Calculated outward shift of the neighbours, maximum shift of a host atom and defect formation energy for point defects in crystals that contain silicon

We calculate the outward shift of the neighbours, maximum shift of a host atom and defect formation energy of 8 point defects in crystals that contain silicon with PET-OMAD-S, running UPET, and collect the results in this table.

| crystal | crystal structure | defect | mean outward shift of neighbours (Å) | max. shift of a host atom (Å) | defect formation energy (eV) |
|---|---|---|---|---|---|
| SiGe2 | I4_1/amd | Si vacancy, cell of 29 atoms | −0.4 | 0.4 | 2.4 |
| Si4GeC3 | Cm | C vacancy (site 3 of 3), cell of 31 atoms | 0.0 | 0.4 | 1.5 |
| SiGe7 | P-4m2 | Ge vacancy (site 3 of 4), cell of 31 atoms | −0.4 | 0.4 | 2.2 |
| Si3Ge4Sn | Amm2 | Sn vacancy, cell of 31 atoms | −0.5 | 0.7 | 1.8 |
| Zr2TiPtSi4 | Pm | Ti vacancy, cell of 31 atoms | 0.0 | 0.2 | 2.2 |
| Ti3NbSi4 | Pmmm | Ti vacancy (site 3 of 3), cell of 31 atoms | −0.1 | 0.2 | 1.8 |
| HfSiC2 | P3m1 | C vacancy (next to 1 Hf and 3 Si), cell of 31 atoms | 0.1 | 0.2 | 1.0 |
| SiC | P6_3mc | C vacancy (site 1 of 2), cell of 31 atoms | 0.1 | 0.1 | 3.4 |

In most cases, a crystal whose maximum shift of a host atom is larger has a smaller outward shift of the neighbours. The C vacancy in Si4GeC3 and the Ti vacancy in Ti3NbSi4 run against this tendency: the C vacancy in Si4GeC3 has the larger maximum shift of a host atom (0.4 Å against 0.2 Å), yet its outward shift of the neighbours is larger (0.0 Å against −0.1 Å).

The data set treats every defect as neutral and takes the pure elements as the source and sink of exchanged atoms.